Table of mean nearest-neighbour distance, formation energy and density: crystals that contain cadmium

We ran PET-MAD-S 1.6 calculations in UPET for 10 crystals that contain cadmium, and the table shows the resulting mean nearest-neighbour distance, formation energy and density.

```
crystal      structure  mean nearest-neighbour distance (Å)  formation energy (eV/atom)  density (g/cm³)
AlCd              R-3m                                2.968                       0.135            6.111
CdCu2           I4/mmm                                2.564                       0.053            9.243
ScCd4             I4/m                                2.987                      -0.146            7.729
CdP2            I4_122                                2.351                      -0.167            4.271
Cd2TeS          P4/mmm                                2.882                      -0.485            6.554
Cd3TeSe2          Immm                                2.840                      -0.561            6.972
Zn5Cd3Se3S5         Cm                                2.404                      -0.879            4.833
Mg2Cd2HgS5         R3m                                2.497                      -1.041            4.307
Mg5Cd3S8          P222                                2.468                      -1.360            3.141
SrCdPF          P4/nmm                                2.591                      -2.042            5.130
```

Of all entries, CdP2 has the smallest mean nearest-neighbour distance and ScCd4 the largest, at 2.351 Å and 2.987 Å respectively. On the whole, density and mean nearest-neighbour distance rise together here: a higher density usually comes with a larger mean nearest-neighbour distance. One exception is CdCu2. Its density is higher than that of AlCd (9.243 g/cm³ against 6.111 g/cm³), yet its mean nearest-neighbour distance is smaller (2.564 Å against 2.968 Å).